Crystals that contain tantalum: mean nearest-neighbour distance and density

SIESTA 5.4.2 was used with PBE to calculate mean nearest-neighbour distance and density. The calculations cover 11 crystals that contain tantalum. The table below gives the results. The mean atomic mass is not a calculated result. It follows directly from the chemical formula.

```
crystal	structure	mean atomic mass (u)	mean nearest-neighbour distance (Å)	density (g/cm³)
Ta6CN5	P2/m	97	2.197	14.710
TaCoRhRu	Pmmm	111	2.688	13.196
HfTiTaNbN4	P2/m	70	2.201	10.674
HfTi4Ta5Si6	Amm2	90	2.604	9.438
TaNb5N6	P-6m2	61	2.214	9.376
Ti2TaNbCo8	R3m	70	2.470	9.330
LiTaO3	Pnma	47	1.943	7.339
RbLiTa2O6	P4/mmm	55	2.168	7.082
NaLiTa2O6	R3	49	2.003	6.936
TaNbAs2O10	Pm	42	1.786	5.025
TaBe12	I4/mmm	22	2.152	4.311
```

In this table, a higher density tends to go with a higher mean atomic mass. The tendency has exceptions. The tendency does not hold for every pair. For Ta6CN5, the density is higher than for TaCoRhRu (14.710 g/cm³ and 13.196 g/cm³), but the mean atomic mass is lower (97 u and 111 u). TaCoRhRu has the heavier atoms of the two, yet it is less dense than Ta6CN5. The reason is that its atoms take up more room. Its volume per atom is 13.96 Å³, against 10.98 Å³ for Ta6CN5. The highest density in the table is that of Ta6CN5, 14.710 g/cm³. The lowest is that of TaBe12, 4.311 g/cm³.